Calculations with r2SCAN in VASP 6.6.1 provided the maximum atomic spin moment and band gap on the k-point mesh for the 13 crystals that contain oxygen in the following table. Geometries come from an earlier relaxation with PBE+U. Zero stands for any gap under 0.1 eV.

```
crystal       structure  max. spin moment of an atom (μB)  gap on the k-point mesh (eV)
La2MnIrO6        P2_1/c                              4.24                          0.00
KFeAsO4      P2_12_12_1                              3.62                          0.78
FeRh2O4        I4_1/amd                              3.60                          0.00
Mn3Ni4AgO12         R-3                              3.23                          0.00
TaCoO4           I4_1md                              2.97                          0.80
Li2MnP2O8          C2/c                              2.90                          1.50
Cr2InBiO6            R3                              2.89                          1.53
Li3Cr3NiO8         R-3m                              2.84                          0.37
NaCr8O13            R-3                              2.82                          0.00
Ba2Co3AgO6         Fmmm                              2.49                          0.57
Rb2K4Co2O5     P4_2/mnm                              2.45                          1.28
Rb2Li3VO4          Ibam                              1.75                          1.20
Na14Ni2O9           P-3                              1.56                          0.00
```

Ba2Co3AgO6 and Rb2K4Co2O5 have nearly the same maximum atomic spin moment (2.49 μB and 2.45 μB) but clearly different values of band gap on the k-point mesh (0.57 eV and 1.28 eV). No clear connection between maximum atomic spin moment and band gap on the k-point mesh appears in these data. Split by whether they contain nickel, the crystals give mean values of band gap on the k-point mesh of 0.12 eV for the 3 that do and 0.77 eV for those that do not.